For 7 crystals with the antifluorite structure, the minimum direct gap, lattice parameter a and density were calculated with WC, using GPAW, and are collected in the table below.

```
crystal  minimum direct gap (eV)   a (Å)  density (g/cm³)
K2Te                         2.3  8.0991              2.6
Ca2C                         0.2  6.2188              2.5
Mg2C                         1.5  5.4275              2.5
Be2C                         4.1  4.3350              2.4
K2Se                         2.3  7.6164              2.4
Li2O                         5.0  4.6463              2.0
K2S                          2.6  7.3388              1.9
```

- Of the crystals in the table, Li2O has the largest minimum direct gap (5.0 eV) and Ca2C has the smallest minimum direct gap (0.2 eV).
- Crystals with a larger minimum direct gap tend to have a lower density, though not without exception.
- An exception can be seen in K2Te and Ca2C. With a minimum direct gap of 2.3 eV against 0.2 eV, K2Te has the larger minimum direct gap, and still its density is higher: 2.6 g/cm³ against 2.5 g/cm³ for Ca2C.